Point defects in crystals that contain selenium: gap between filled and empty levels and maximum atomic spin moment

Each row is one of 8 point defects in crystals that contain selenium. The columns give the gap between filled and empty levels and maximum atomic spin moment. These are calculated values, obtained with PBE in CP2K. Before these calculations, all structures had been relaxed with PBEsol.

| crystal | crystal structure | defect | gap between filled and empty levels (eV) | max. spin moment of an atom (μB) |
|---|---|---|---|---|
| NaPdPSe4 | I4/mcm | P-on-Pd antisite, cell of 28 atoms | 0.000 | 0.5 |
| HfSeS | – | Se vacancy, sheet, cell of 35 atoms | 0.000 | 0.0 |
| ZnIn2Se4 | I-4 | In vacancy (site 2 of 2), −1% biaxial strain in the (001) plane, cell of 34 atoms | 0.000 | 0.2 |
| Al2SeS | – | Al vacancy (next to 1 Al and 3 Se), sheet, cell of 35 atoms | 0.000 | 0.1 |
| Sb2TeSeS | – | Se-on-Sb antisite (next to 3 S and 3 Se), sheet, cell of 35 atoms | 0.024 | 0.2 |
| KFeSe2 | C2/c | Fe vacancy, cell of 31 atoms | 0.100 | 3.0 |
| Na3AsSe3 | P2_13 | I-doped, cell of 28 atoms | 0.406 | 0.7 |
| SiSeS | P1 | 8.33% P | 0.574 | 0.8 |

As a rule of thumb, a larger gap between filled and empty levels comes with a larger maximum atomic spin moment in this table. Some crystals do not follow it. The Se-on-Sb antisite in Sb2TeSeS is an exception. Its gap between filled and empty levels is larger than that of the P-on-Pd antisite in NaPdPSe4 (0.024 eV against 0.000 eV). Yet its maximum atomic spin moment is smaller: 0.2 μB against 0.5 μB.